## Calculated maximum atomic spin moments of crystals of space group P6/mmm

For 7 crystals of space group P6/mmm we calculated the maximum atomic spin moments with PBE in PySCF 2.15.1. The values are set out in the following table. All structures were first relaxed at the PBEsol level. The mean atomic mass column comes from the formula alone and involves no calculation.

\begin{tabular}{lrr}
\hline
crystal & max. spin moment of an atom (μB) & mean atomic mass (u) \\
\hline
EuAu5 & 6.98 & 189.47 \\
GdCu5 & 7.26 & 79.16 \\
GdCo5 & 6.74 & 75.32 \\
EuAl3Ru2 & 7.06 & 72.51 \\
Gd2O3 & 7.01 & 72.50 \\
EuYAl6Ru4 & 6.98 & 67.25 \\
GdCo3B2 & 7.14 & 59.28 \\
\hline
\end{tabular}

The maximum atomic spin moment ranges from 6.74 μB for GdCo5 to 7.26 μB for GdCu5. The mean atomic mass and the maximum atomic spin moment do not appear to be related in any consistent way here.